For 9 films with (100) faces that contain sulfur I calculated the mean nearest-neighbour distance and surface energy with MACE-MPA-0+D3(BJ), using MACE 0.3.16. The results are in the table.

| crystal | crystal structure | film | mean nearest-neighbour distance (Å) | surface energy (J/m²) |
|---|---|---|---|---|
| GaInTeS(100) | Pmn2_1 | 4.1 Å | 2.63 | 0.2 |
| LaCuSO(100) | P4/nmm | 6.0 Å | 2.26 | 1.2 |
| BaTeS2(100) | P-42_1m | 7.2 Å | 2.65 | 0.5 |
| Hg5SeS4(100) | I-4m2 | 4.2 Å | 2.51 | 0.3 |
| In2SeS(100) | Pmn2_1 | 6.0 Å | 2.53 | 0.7 |
| ZrS2(100) | Pca2_1 | 9.6 Å | 2.46 | 1.3 |
| LiGaS2(100) | Pmn2_1 | 13.3 Å | 2.24 | 0.5 |
| Mg2CdSeS2(100) | Cmc2_1 | 12.3 Å | 2.44 | 0.7 |
| CsCSN(100) | Pnma | 11.9 Å | 1.78 | 0.3 |

Plotting the surface energy against the mean nearest-neighbour distance for these crystals gave no clear pattern. Similar mean nearest-neighbour distance did not mean similar surface energy here: LaCuSO(100) and LiGaS2(100) had 2.26 Å and 2.24 Å, but 1.2 J/m² and 0.5 J/m². In terms of surface energy, ZrS2(100) was at the top with 1.3 J/m² and GaInTeS(100) at the bottom with 0.2 J/m².